The table below holds distance to the site's neighbours and change in volume per atom for 8 point defects in crystals that contain magnesium. All values were calculated with LDA using CP2K.

<table>
<tr><th>crystal</th><th>crystal structure</th><th>defect</th><th>mean distance to neighbours (Å)</th><th>change in volume (%)</th></tr>
<tr><td>Mg2ZnO3</td><td>P3m1</td><td>8.33% Al</td><td>1.7964</td><td>-0.11</td></tr>
<tr><td>MgZn3Cd4O8</td><td>Pm</td><td>25% Ga</td><td>1.9034</td><td>-2.95</td></tr>
<tr><td>MgCu2O3</td><td>Pmmn</td><td>8.33% N</td><td>2.0442</td><td>-0.90</td></tr>
<tr><td>Mg2InCuS4</td><td>I-42m</td><td>Mn-doped, cell of 32 atoms</td><td>2.3223</td><td>1.51</td></tr>
<tr><td>MgZn5O6</td><td>R3</td><td>8.33% Cl</td><td>2.4196</td><td>5.90</td></tr>
<tr><td>MgZn3Hg2Te6</td><td>Cm</td><td>16.7% As</td><td>2.5219</td><td>-4.13</td></tr>
<tr><td>MgAg2SnTe4</td><td>I-42m</td><td>Zn-doped, cell of 40 atoms</td><td>2.6537</td><td>-1.02</td></tr>
<tr><td>Mg6CuSn</td><td>Amm2</td><td>16.7% In</td><td>3.1073</td><td>0.86</td></tr>
</table>

Mg6CuSn with 16.7% In has the largest distance to the site's neighbours in the table, 3.1073 Å. Mg2ZnO3 with 8.33% Al has the smallest, 1.7964 Å. In this set, distance to the site's neighbours does not follow change in volume per atom in any clear way. 4 crystals contain oxygen. Their mean distance to the site's neighbours is 2.0409 Å, against 2.6513 Å for the rest.